### Computed density and volume per atom across crystals of space group Pm-3m

Runs with revPBE in the unnamed code give the density and volume per atom of 11 crystals of space group Pm-3m shown below.

```
crystal  density (g/cm³)  volume per atom (Å³)
Bi                  9.65                 35.96
Tl                  9.36                 36.27
Co                  8.05                 12.16
Te                  6.33                 33.45
Zr                  6.00                 25.25
Ge                  5.93                 20.35
Zn                  5.75                 18.87
Ga                  5.56                 20.82
Ba                  3.45                 66.14
Be                  1.43                 10.49
Rb                  1.32                107.80
```

- No clear trend links density to volume per atom in this table.
- Density equals the mean atomic mass divided by the volume per atom. With mass in u and volume in Å³, multiplying by 1.6605 gives g/cm³.
- The volume per atom ranges from 10.49 Å³ for Be to 107.80 Å³ for Rb.